Below are 14 crystals that contain aluminium with their isotopically pure lattice thermal conductivity at 300 K and mean nearest-neighbour distance. All values were calculated with PET-OMAD-S in UPET.

```
crystal      structure  lattice thermal conductivity at 300 K, single isotopes (W/(m K))  mean nearest-neighbour distance (Å)
Ga3AlN4          I-42m                                                             112.4                                 1.91
AlB2AsP2         I-4m2                                                             110.3                                 2.08
MgAl2GeN4          I-4                                                              91.0                                 1.91
AlCuO2        P6_3/mmc                                                              47.1                                 1.87
Al2GaAs3          Imm2                                                              35.5                                 2.46
MgAl2O4         spinel                                                              30.6                                 1.93
AlIn2P3           Imm2                                                              28.4                                 2.42
Al5Sb3As2         Imm2                                                              27.1                                 2.53
Al3InSb2As2      P-4m2                                                              18.6                                 2.57
AlGaSbAs          P3m1                                                              14.9                                 2.51
AlIn2As3          Imm2                                                              13.0                                 2.52
AlIn2Sb3          Imm2                                                              10.5                                 2.72
InAlSb2         Pmn2_1                                                               8.0                                 2.70
Mg2AlAgSe4       I-42m                                                               2.5                                 2.47
```

Ga3AlN4 has the highest isotopically pure lattice thermal conductivity at 300 K in the table, at 112.4 W/(m K), and Mg2AlAgSe4 the lowest, at 2.5 W/(m K). There is a general tendency for the mean nearest-neighbour distance to be smaller where the isotopically pure lattice thermal conductivity at 300 K is higher. Al3InSb2As2 has a higher isotopically pure lattice thermal conductivity at 300 K than Mg2AlAgSe4 (18.6 W/(m K) against 2.5 W/(m K)), but its mean nearest-neighbour distance, 2.57 Å, is larger than that of Mg2AlAgSe4, 2.47 Å. The mean isotopically pure lattice thermal conductivity at 300 K is 15.7 W/(m K) for the 5 crystals that contain indium and 52.4 W/(m K) for all the others.